Calculated with PBEsol in VASP, the Grüneisen parameter, linear thermal expansion coefficient at 300 K and mean nearest-neighbour distance of 11 crystals of space group P6/mmm are summarized in the following table.

| crystal | Grüneisen parameter at 300 K | linear thermal expansion at 300 K (×10⁻⁶/K) | mean nearest-neighbour distance (Å) |
|---|---|---|---|
| MgSc3B8 | 1.2 | 6.08 | 2.0315 |
| SrGa2 | 1.3 | 15.43 | 2.7916 |
| Y3ScB8 | 1.2 | 5.97 | 2.1132 |
| HfTa3B8 | 1.8 | 5.92 | 2.0001 |
| MgTi3B8 | 1.3 | 5.29 | 1.9468 |
| NiSn | 1.9 | 11.84 | 2.6079 |
| LuB2 | 1.3 | 5.98 | 2.1062 |
| HfTi3B8 | 1.3 | 4.74 | 1.9546 |
| TiB2 | 1.3 | 4.63 | 1.9490 |
| Mg3TiB8 | 1.3 | 7.30 | 1.9889 |
| LaCu2 | 1.1 | 10.70 | 2.6800 |

Of all entries, SrGa2 has the largest mean nearest-neighbour distance (2.7916 Å) and MgTi3B8 the smallest (1.9468 Å). There is a clear tendency for the mean nearest-neighbour distance to be larger in crystals whose linear thermal expansion coefficient at 300 K is larger. Exceptions do occur. Mg3TiB8 has a larger linear thermal expansion coefficient at 300 K than Y3ScB8 (7.30 ×10⁻⁶/K against 5.97 ×10⁻⁶/K), yet its mean nearest-neighbour distance is smaller (1.9889 Å against 2.1132 Å).